Computed lattice parameter a, formation energy and product of resistivity and mean free path for crystals of space group P-6m2 that contain silver

Below are the lattice parameter a, formation energy and product of resistivity and mean free path of 6 crystals of space group P-6m2 that contain silver, obtained from r2SCAN calculations in VASP 6.6.1. The column of mean atomic mass is fixed by the composition and does not depend on the calculations.

<table>
<tr><th>crystal</th><th>a (Å)</th><th>mean atomic mass (u)</th><th>formation energy (eV/atom)</th><th>resistivity × mean free path (×10⁻¹⁶ Ω m²)</th></tr>
<tr><td>InCu2Ag</td><td>4.12</td><td>87.45</td><td>0.1966</td><td>9.52</td></tr>
<tr><td>Cu2AgSn</td><td>4.12</td><td>88.42</td><td>0.2114</td><td>8.02</td></tr>
<tr><td>InCuAg2</td><td>2.97</td><td>98.53</td><td>0.1333</td><td>10.66</td></tr>
<tr><td>AgPd2Sn</td><td>4.01</td><td>109.86</td><td>-0.1761</td><td>13.12</td></tr>
<tr><td>Ag2AuSn</td><td>3.09</td><td>132.85</td><td>0.1077</td><td>9.62</td></tr>
<tr><td>AgAu2Sn</td><td>4.26</td><td>155.13</td><td>0.0000</td><td>9.72</td></tr>
</table>

Among these crystals, the product of resistivity and mean free path is largest for AgPd2Sn (13.12 ×10⁻¹⁶ Ω m²) and smallest for Cu2AgSn (8.02 ×10⁻¹⁶ Ω m²). The formation energy broadly decreases as the product of resistivity and mean free path increases across the table. One departure from this trend concerns InCuAg2 and Ag2AuSn. Although the product of resistivity and mean free path of InCuAg2 is larger (10.66 ×10⁻¹⁶ Ω m² versus 9.62 ×10⁻¹⁶ Ω m²), its formation energy is higher (0.1333 eV/atom versus 0.1077 eV/atom). Of the crystals listed, 3 contain copper. Their product of resistivity and mean free path averages 9.40 ×10⁻¹⁶ Ω m², that of the others 10.82 ×10⁻¹⁶ Ω m².